**Calculated density of states near the Fermi level and work function of films that contain tungsten**

For 9 films that contain tungsten we give the density of states near the Fermi level and work function. All values were computed with PBEsol using Quantum ESPRESSO 7.5.

```
crystal,crystal structure,film,DOS within 0.2 eV of the Fermi level (states/eV per atom),work function (eV)
W2C(001),Pbcn,10.4 Å,0.6,4.027
TiWSi4(110),F222,8.1 Å,0.5,4.365
WMoB2(100),I-4m2,6.2 Å,0.6,4.599
NbWMoSi6(001),–,"10 Å, Nb at the surface",0.4,4.759
VReW(001),–,"13 Å, Re at the surface",0.6,4.788
WSiGe(100),I4mm,9.8 Å,0.6,4.909
W3Si4As2(001),–,"12 Å, As at the surface",0.7,4.958
Au2W3(110),–,"11 Å, Au at the surface",0.7,5.156
WO2(100),rutile,12.4 Å,0.3,5.938
```

The extremes of work function are WO2(100) with 5.938 eV and W2C(001) with 4.027 eV. No consistent trend connects the density of states near the Fermi level with the work function in the table.